## The mean nearest-neighbour distance, density of states near the Fermi level and formation energy of crystals that contain iridium

We look at the mean nearest-neighbour distance, density of states near the Fermi level and formation energy of 11 crystals that contain iridium. The numbers are calculated, not measured. The method is vdW-DF-cx, and the program is SIESTA 5.4.2. The mean atomic mass is not a calculated result. It follows directly from the formula.

```
crystal,structure,mean atomic mass (u),mean nearest-neighbour distance (Å),DOS within 0.2 eV of the Fermi level (states/eV per atom),formation energy (eV/atom)
CuIr,WC type,128,2.644,1.16,0.1517
CuIr,R-3m,128,2.618,1.16,0.1215
Co7Ir,Fmmm,76,2.448,1.50,0.0437
NbPtIrW5,Pmm2,175,2.568,1.04,-0.0645
Nb2NiIrSi2,R-3m,82,2.476,0.43,-0.1488
NiIrGe2,P2_1/m,99,2.426,0.30,-0.2615
Ta5NbPtIr,Pmm2,173,2.631,0.71,-0.4465
TiIr3Si3Ge,Pm,98,2.437,0.48,-0.5539
PtIrSi2,Pmc2_1,111,2.419,0.15,-0.6995
IrO2,rutile,75,1.955,0.47,-1.0098
TiIrO4,Cmmm,51,1.973,0.37,-2.0797
```

The mean nearest-neighbour distance is largest for CuIr (WC type) (2.644 Å). It is smallest for IrO2 (1.955 Å). The formation energy and the mean nearest-neighbour distance tend to go together. A higher formation energy mostly comes with a larger mean nearest-neighbour distance. Compare Co7Ir with Ta5NbPtIr. The formation energy of Co7Ir is higher, 0.0437 eV/atom against −0.4465 eV/atom. But the mean nearest-neighbour distance of Co7Ir is smaller, 2.448 Å against 2.631 Å. The calculations treat all these crystals alike. They do not reveal whether each can be made. Some exist only on paper.